## Net spin moments per atom across a set of crystals of two elements

We calculated the net spin moments per atom of 8 crystals of two elements with revTPSS, running the calculations in VASP. The table gathers the results. Before these calculations, the crystal structures had been relaxed with a different method, PBE. The mean atomic mass in the table is not a result of the calculations. It follows directly from the chemical formula.

| crystal | structure | mean atomic mass (u) | net moment per atom (μB) |
|---|---|---|---|
| VO2 | Pnma | 28 | 0.0 |
| MnO2 | Pnma | 29 | 0.0 |
| FeB | Pnma | 33 | 0.6 |
| AlCo | R-3m | 43 | 0.4 |
| Fe5Ni | P-3m1 | 56 | 2.3 |
| Fe5Pd | P-3m1 | 64 | 2.3 |
| Fe2Pd | I4/mmm | 73 | 2.0 |
| TbN | rock salt | 86 | 3.0 |

A crystal with a larger net spin moment per atom will, more often than not, also have a higher mean atomic mass. The trend breaks for Fe5Ni and Fe2Pd: Fe5Ni has a larger net spin moment per atom (2.3 μB, against 2.0 μB for Fe2Pd), but the mean atomic mass of Fe5Ni is lower, at 56 u against 73 u.